The table lists the effective electron mass, ionisation energy and minimum direct gap of 8 sheets that contain hafnium. All values were calculated with rev-vdW-DF2 in VASP.

| crystal | form | electron mass (mₑ) | ionisation energy (eV) | minimum direct gap (eV) |
|---|---|---|---|---|
| HfSnO3 | 2 layers | 1.0 | 5.22 | 3.4 |
| ZrHfSn2S8 | 2 layers | 0.7 | 6.77 | 1.5 |
| Hf2SnS6 | 2 layers | 0.5 | 6.70 | 1.5 |
| HfS2 | 3 layers | 0.4 | 6.49 | 1.9 |
| Hf3Se5S | 2 layers | 0.4 | 5.78 | 1.3 |
| Hf2Se3S | single layer | 0.3 | 5.80 | 0.6 |
| HfSeS | 3 layers | 0.3 | 5.91 | 0.6 |
| HfSe2 | single layer | 0.3 | 5.69 | 1.4 |

There is a trend in the table. Crystals with a larger minimum direct gap tend to have a larger effective electron mass. HfS2 does not fit the trend when compared with ZrHfSn2S8. It has the larger minimum direct gap of the two (1.9 eV and 1.5 eV). However, its effective electron mass is smaller (0.4 mₑ and 0.7 mₑ). 4 crystals in the table contain selenium. Their mean minimum direct gap is 1.0 eV. The other crystals have a mean minimum direct gap of 2.1 eV.